# Computed maximum zone-centre phonon frequency without LO shift, density and mean nearest-neighbour distance for a set of crystals that contain boron

Values of maximum zone-centre phonon frequency without LO shift, density and mean nearest-neighbour distance are given for 12 crystals that contain boron. They were obtained from MACE-MPA-0 calculations run in MACE. Mean atomic mass: computed from the formula, independent of the calculations.

```
crystal           mean atomic mass (u)  max. phonon at Γ, no LO shift (cm⁻¹)  density (g/cm³)  mean nearest-neighbour distance (Å)
MgZrB2O6 (R-3)                   23.31                               1179.38             3.76                                 1.54
GdNi3B (Pm-3m)                   68.83                                517.71             8.68                                 2.19
ZrTa2B3 (P-3m1)                  80.93                                600.93            10.42                                 2.33
Al2CoB6 (R-3m)                   19.75                                701.38             4.05                                 1.89
YIn4B3N8 (P3m1)                  43.29                               1075.72             5.78                                 1.85
CoBC (P-6m2)                     27.25                                737.54             6.13                                 1.82
In2BAsP2 (P3m1)                  62.89                                612.35             4.65                                 2.32
AlB5As2P4 (Cm)                   29.56                                561.12             3.63                                 2.02
In4B2Sb5N (P3m1)                 91.98                                658.61             6.25                                 2.51
WMoB2 (I4_1md)                   75.35                                626.73            11.95                                 2.10
Fe4B3 (C2/c)                     36.54                                705.39             7.13                                 1.96
LaSc2BO6 (R32)                   33.56                                990.83             4.53                                 1.81
```

No crystal in the table exceeds MgZrB2O6 in maximum zone-centre phonon frequency without LO shift (1179.38 cm⁻¹), and none falls below GdNi3B (517.71 cm⁻¹). A higher maximum zone-centre phonon frequency without LO shift mostly goes with a smaller mean nearest-neighbour distance in these crystals. Counter to this, In4B2Sb5N combines a higher maximum zone-centre phonon frequency without LO shift than AlB5As2P4 (658.61 cm⁻¹ against 561.12 cm⁻¹) with a larger mean nearest-neighbour distance (2.51 Å against 2.02 Å). Another exception concerns ZrTa2B3 and GdNi3B. Although ZrTa2B3 has a higher maximum zone-centre phonon frequency without LO shift than GdNi3B (600.93 cm⁻¹ against 517.71 cm⁻¹), its mean nearest-neighbour distance is larger: 2.33 Å against 2.19 Å.